Gap between filled and empty levels and maximum atomic spin moment, point defects in crystals that contain sulfur

For 7 point defects in crystals that contain sulfur, gap between filled and empty levels and maximum atomic spin moment as calculated with r2SCAN+rVV10 using the unnamed plane-wave code. Prior structure relaxation: r2SCAN.

| crystal | crystal structure | defect | gap between filled and empty levels (eV) | max. spin moment of an atom (μB) |
|---|---|---|---|---|
| SiS2 | – | 6.25% Ga, sheet | 0.000 | 0.065 |
| NaCrS2 | R-3m | Na vacancy, cell of 27 atoms | 0.000 | 2.790 |
| RuS2 | Pnnm | Co-doped, cell of 24 atoms | 0.000 | 1.098 |
| Na3SbSeS3 | R3m | Mo-doped, cell of 32 atoms | 0.000 | 0.587 |
| Tl3SbS3 | R3m | P-doped, cell of 28 atoms | 0.053 | 0.332 |
| Rb2MnS2 | Ibam | S vacancy, cell of 29 atoms | 0.899 | 4.237 |
| GeS2 | Fdd2 | Br-doped, cell of 36 atoms | 0.905 | 0.220 |

Gap between filled and empty levels shows no clear dependence on maximum atomic spin moment among these crystals. The S vacancy in Rb2MnS2 tops the table in maximum atomic spin moment with 4.237 μB, and SiS2 with 6.25% Ga comes last with 0.065 μB.